Crystals of three elements: band gap and density

Below are the band gap and density of 9 crystals of three elements. All values come from BLYP+D3 calculations run in SIESTA 5.4.2.

```
crystal          structure  band gap (eV)  density (g/cm³)
MgGeP2              Pna2_1            1.4              2.9
AlIn3As4                Cm            0.0              4.9
Al2InBi3              P3m1            0.0              6.1
AlIn3P4                 Cm            0.9              4.0
CsSnI3    cubic perovskite            0.5              4.3
MgGeN2              Pna2_1            2.5              4.2
Si2GeO6                 C2            4.3              3.3
GaAlSb2               P3m1            0.0              4.6
CsPbI3    cubic perovskite            1.4              4.7
```

A higher density is, as a rule, accompanied by a smaller band gap. CsPbI3 departs from this pattern relative to CsSnI3. Its density is higher, 4.7 g/cm³ against 4.3 g/cm³, while its band gap is larger, 1.4 eV against 0.5 eV. Averaged over the 3 crystals that contain germanium, the density is 3.5 g/cm³. For the rest it is 4.8 g/cm³.